Effective electron mass, effective hole mass, volume per atom and elastic constant C44 of crystals that contain nickel

The table below contains 6 crystals that contain nickel. For each of them it gives the effective electron mass, effective hole mass, volume per atom and elastic constant C44, which were calculated with r2SCAN using GPAW.

| crystal | electron mass (mₑ) | hole mass (mₑ) | volume per atom (Å³) | C44 (GPa) |
|---|---|---|---|---|
| YNiSb | 0.8 | 0.23 | 21.09 | 51.3 |
| HfNiGe | 0.7 | 0.48 | 16.43 | 96.3 |
| HfNiSi | 0.7 | 0.63 | 15.91 | 97.6 |
| LuNiSb | 0.7 | 0.21 | 20.08 | 62.2 |
| ScNiSb | 0.8 | 0.31 | 18.70 | 71.3 |
| TiNiGe | 0.9 | 0.80 | 14.78 | 104.0 |

Sorted by volume per atom, the crystals stand in exactly the reverse of their order by elastic constant C44, without exception. TiNiGe has the highest elastic constant C44 in this set, 104.0 GPa, while YNiSb has the lowest, 51.3 GPa.